Crystals of two elements: density and maximum zone-centre phonon frequency without LO shift

Listed below are 8 crystals of two elements with their density and maximum zone-centre phonon frequency without LO shift, all calculated in SevenNet with SevenNet-0+D3(BJ).

| crystal | structure | density (g/cm³) | max. phonon at Γ, no LO shift (cm⁻¹) |
|---|---|---|---|
| ZrO2 | I4_1/amd | 4.6 | 598.2 |
| P2Se3 | P2_1/c | 4.1 | 343.8 |
| ZrSe2 | CdI2 type | 5.7 | 245.6 |
| H4C5 | P2_1/c | 1.3 | 3087.7 |
| GaN | rock salt | 7.3 | 170.4 |
| InP | zinc blende | 4.7 | 278.2 |
| Zr3N4 | I-43d | 4.8 | 727.7 |
| SiO2 | P6_322 | 2.1 | 1230.8 |

Where the maximum zone-centre phonon frequency without LO shift is higher, the density is usually lower. Zr3N4 has a higher maximum zone-centre phonon frequency without LO shift than P2Se3 (727.7 cm⁻¹ against 343.8 cm⁻¹). Its density, at 4.8 g/cm³, is nevertheless higher than the 4.1 g/cm³ of P2Se3. H4C5 has the highest maximum zone-centre phonon frequency without LO shift in the table (3087.7 cm⁻¹). The lowest belongs to GaN (170.4 cm⁻¹).